# Results for films with (100) faces: electron affinity, band gap and ionisation energy

For 7 films with (100) faces, we calculated the electron affinity, band gap and ionisation energy with WC, using GPAW. The results are collected in the table below. The geometries used throughout were relaxed beforehand with PBE, a different method from the one used for the properties.

```
crystal        crystal structure    film  electron affinity (eV)  band gap (eV)  ionisation energy (eV)
Ga3SbAsP(100)               Imm2   8.2 Å                    4.08          0.615                     4.7
Si2GeC(100)               Pmn2_1   3.4 Å                    4.05          0.804                     4.9
Ga3In2P5(100)               Imm2   6.0 Å                    4.70          0.670                     5.4
AlGaO3(100)                 C2/m   5.9 Å                    4.16          2.872                     7.0
HfTiO4(100)                 P2_1  14.8 Å                    4.98          2.344                     7.3
KNaSe(100)                  Pnma   8.1 Å                    1.67          1.768                     3.4
TiO2(100)                 rutile   4.6 Å                    4.91          3.082                     8.0
```

Looking at the electron affinity, the largest value belongs to HfTiO4(100) (4.98 eV) and the smallest to KNaSe(100) (1.67 eV). Crystals with a higher ionisation energy mostly show a larger electron affinity too, although not every pair need follow this. One exception is given by Si2GeC(100) and Ga3SbAsP(100): the ionisation energy is higher for Si2GeC(100) (4.9 eV) than for Ga3SbAsP(100) (4.7 eV), while the electron affinity is smaller for Si2GeC(100) (4.05 eV) than for Ga3SbAsP(100) (4.08 eV). Splitting the table, we find a mean electron affinity of 4.68 eV for the 3 crystals that contain oxygen and of 3.62 eV for all others.